Results for crystals of three elements: band gaps

For 8 crystals of three elements I calculated the band gaps with PBE, using ABINIT 10.8.3. The results are in the table. The crystal structures had been relaxed with PBEsol before these calculations. The mean atomic mass was not a result of the calculations but followed from the formula.

| crystal | mean atomic mass (u) | band gap (eV) |
|---|---|---|
| FeCoPd (P3m1) | 73.7 | 0.000 |
| Hf2Ru3N5 (I4/mmm) | 73.0 | 0.000 |
| BaSrCa8 (P4/m) | 54.6 | 0.000 |
| InCuO2 (R-3m) | 52.6 | 0.363 |
| Mg3Sb2P4 (P-43m) | 48.9 | 0.000 |
| Si14GeSn (Amm2) | 36.5 | 0.391 |
| SnSiO4 (Cmmm) | 35.1 | 2.110 |
| Mg2ZnO3 (Immm) | 27.0 | 2.884 |

I split the table into the 3 crystals that contain oxygen and the remainder. The mean band gap was 1.786 eV for the first group and 0.078 eV for the second. Crystals with a higher mean atomic mass mostly had a smaller band gap. One exception was InCuO2: its mean atomic mass was higher than that of Mg3Sb2P4 (52.6 u against 48.9 u), yet its band gap was larger (0.363 eV against 0.000 eV).